### Young's modulus, formation energy and minimum optical phonon frequency of crystals that contain gallium from calculation

The following table gives Young's modulus, formation energy and minimum optical phonon frequency for 7 crystals that contain gallium. The values were obtained with PET-OMat-S, as implemented in UPET 0.3.1.

```json
[
  {"crystal": "ScGa5N6", "structure": "Cm", "Young's modulus (GPa)": 219.9, "formation energy (eV/atom)": -0.68, "min. optical phonon at Γ (cm⁻¹)": 129},
  {"crystal": "TiCr2Ga5", "structure": "I4/mmm", "Young's modulus (GPa)": 125.8, "formation energy (eV/atom)": -0.10, "min. optical phonon at Γ (cm⁻¹)": 101},
  {"crystal": "GaFe3", "structure": "Fm-3m", "Young's modulus (GPa)": 102.0, "formation energy (eV/atom)": -0.08, "min. optical phonon at Γ (cm⁻¹)": 198},
  {"crystal": "GaNi5Hg4", "structure": "P4/m", "Young's modulus (GPa)": 73.1, "formation energy (eV/atom)": 0.10, "min. optical phonon at Γ (cm⁻¹)": 45},
  {"crystal": "Ga4BiSbAs2", "structure": "Pmm2", "Young's modulus (GPa)": 72.2, "formation energy (eV/atom)": -0.15, "min. optical phonon at Γ (cm⁻¹)": 44},
  {"crystal": "AlGa5Sb6", "structure": "Cm", "Young's modulus (GPa)": 68.5, "formation energy (eV/atom)": -0.14, "min. optical phonon at Γ (cm⁻¹)": 42},
  {"crystal": "GaInSbN", "structure": "Pmm2", "Young's modulus (GPa)": 46.7, "formation energy (eV/atom)": 0.10, "min. optical phonon at Γ (cm⁻¹)": 58}
]
```

Of the crystals listed, ScGa5N6 has the highest Young's modulus (219.9 GPa) and GaInSbN the lowest (46.7 GPa). As a tendency, the minimum optical phonon frequency is higher for the crystals with a higher Young's modulus. Ga4BiSbAs2 and GaInSbN run against this tendency. The Young's modulus is 72.2 GPa for Ga4BiSbAs2 and 46.7 GPa for GaInSbN, but the minimum optical phonon frequency of Ga4BiSbAs2, 44 cm⁻¹, is lower than that of GaInSbN, 58 cm⁻¹. A mean Young's modulus of 62.5 GPa is found for the 3 crystals that contain antimony, against 130.2 GPa for the remaining ones.